Below are the net spin moment per atom and lattice parameter a of 7 crystals of space group I-42m that contain oxygen. The calculations used PBEsol as implemented in VASP. The mean atomic mass is not a calculated result. It follows directly from the formula.

```
crystal,net moment per atom (μB),a (Å),mean atomic mass (u)
YTiAl2O6,0.100,5.0939,28.67
LaSc2FeO6,0.500,5.5099,38.07
ZrTi2PbO6,0.114,5.3767,49.02
CaRu2PbO6,0.236,5.4472,54.54
Cu3BiO4,0.052,5.4102,57.95
SrRu2PbO6,0.294,5.4981,59.30
BaRu2PbO6,0.327,5.5871,64.27
```

Crystals with a larger net spin moment per atom mostly have a larger lattice parameter a as well. YTiAl2O6 and Cu3BiO4 go against this tendency. YTiAl2O6 has the larger net spin moment per atom (0.100 μB against 0.052 μB), yet its lattice parameter a is smaller: 5.0939 Å against 5.4102 Å. The net spin moment per atom is largest for LaSc2FeO6, at 0.500 μB, and smallest for Cu3BiO4, at 0.052 μB. The net spin moment per atom increases at every step of the series CaRu2PbO6 0.236 μB, SrRu2PbO6 0.294 μB, BaRu2PbO6 0.327 μB, where only one element changes down a group.